Using VASP and r2SCAN, the density of states near the Fermi level and work function were calculated for 12 films that contain yttrium, as listed in the table below. Each crystal structure had first been relaxed with PBEsol, and these calculations build on that.

\begin{tabular}{lrrrr}
\hline
crystal & crystal structure & film & DOS within 0.2 eV of the Fermi level (states/eV per atom) & work function (eV) \\
\hline
YSb(110) & rock salt & 13.0 Å & 0.21 & 4.004 \\
YCuAs2(100) & P4/nmm & 7.7 Å & 0.30 & 4.001 \\
YB2C2(101) & P4/mbm & 5.8 Å & 0.30 & 3.424 \\
YSc2N3(10-10) & P-3m1 & 11.3 Å & 0.31 & 3.599 \\
YCu2Si2(100) & – & 8 Å, Cu at the surface & 0.37 & 4.196 \\
YCuAgSi2(100) & – & 8 Å, Ag at the surface & 0.42 & 4.395 \\
YNi2B2C(100) & I4/mmm & 7.0 Å & 0.43 & 4.098 \\
Y3Ga3Au2Pt4(10-10) & – & 11 Å, Au at the surface & 0.51 & 3.640 \\
Y2HfB6(11-20) & – & 10 Å, Hf at the surface & 0.52 & 4.256 \\
YCo2Ge2(100) & I4/mmm & 3.9 Å & 0.89 & 4.324 \\
Y3Au2(100) & P4/mbm & 4.0 Å & 1.02 & 3.199 \\
Ac3Y2(110) & – & 10 Å, Y at the surface & 1.61 & 3.143 \\
\hline
\end{tabular}

The largest work function belongs to YCuAgSi2(100), and the smallest to Ac3Y2(110). The density of states near the Fermi level and the work function vary largely independently of each other across the table. Averaged over the 3 crystals that contain copper, the work function is 4.197 eV. For the rest it is 3.743 eV.